Change in volume per atom, maximum gap near the Fermi level, substitution energy and distance to the site's neighbours across a set of point defects in crystals that contain gallium

The table below lists the change in volume per atom, maximum gap near the Fermi level, substitution energy and distance to the site's neighbours of 8 point defects in crystals that contain gallium, all calculated with PBEsol in VASP.

```
crystal	crystal structure	defect	change in volume (%)	max. gap near the Fermi level (eV)	substitution energy (eV)	mean distance to neighbours (Å)
ScGaN2	P3m1	Si-doped, cell of 36 atoms	-0.334	2.017	-0.205	1.8029
ScGa2InO6	R3	Al-doped, cell of 40 atoms	-0.756	2.862	-2.853	1.9466
GaBO3	R-3c	Sn-doped, cell of 40 atoms	6.468	3.064	6.527	1.9562
Al2GaIn3N6	P3m1	Sc-doped, cell of 36 atoms	-0.568	0.429	-3.543	2.0614
GaHO2	Pmn2_1	Sn-doped, cell of 32 atoms	5.457	2.631	2.558	2.1574
Ga5InP6	P3m1	Al-doped, cell of 36 atoms	0.081	0.892	-0.358	2.3706
GaP	I-4m2	Al-doped, +2.4% biaxial strain in the (001) plane, cell of 32 atoms	0.067	1.104	-0.324	2.3809
Mg2GaAgS4	Pmn2_1	Au-doped, cell of 32 atoms	-0.222	1.946	0.596	2.5084
```

Crystals with a larger change in volume per atom mostly have a higher substitution energy as well, although this is a tendency rather than a strict rule. Compare Al-doped Ga5InP6 with Si-doped ScGaN2. Although Al-doped Ga5InP6 has the larger change in volume per atom of the two (0.081 % against -0.334 %), its substitution energy of -0.358 eV is lower than the -0.205 eV of Si-doped ScGaN2. All defects here are neutral. Their energies refer to atoms exchanged with the pure elements.